For 12 crystals of three elements, the table gives the minimum direct gaps as calculated with revPBE in SIESTA. All structures here are relaxed beforehand with LDA. Unlike the other columns, the mean atomic mass is not a calculated result but follows from the formula.

| crystal | mean atomic mass (u) | minimum direct gap (eV) |
|---|---|---|
| Zr2GeO6 (Immm) | 39 | 1.17 |
| MgMoN2 (P6_3/mmc) | 37 | 1.94 |
| Zr2TiO6 (Immm) | 36 | 1.95 |
| Y2Pt2O7 (Fd-3m) | 62 | 1.97 |
| AlGa4P5 (R3m) | 46 | 2.02 |
| Mg3ZnO4 (P3m1) | 25 | 2.48 |
| AlInO3 (R32) | 38 | 3.12 |
| Ta2Zn4O9 (P-3c1) | 51 | 3.38 |
| LuTaO4 (Pc) | 70 | 3.67 |
| Zr2HfO6 (Immm) | 51 | 3.74 |
| LuAlO3 (R32) | 50 | 4.54 |
| ScAlO3 (R32) | 24 | 4.62 |

The minimum direct gap is largest for ScAlO3 and smallest for Zr2GeO6: 4.62 eV against 1.17 eV. Across the table, the minimum direct gap and the mean atomic mass vary without a clear pattern between them.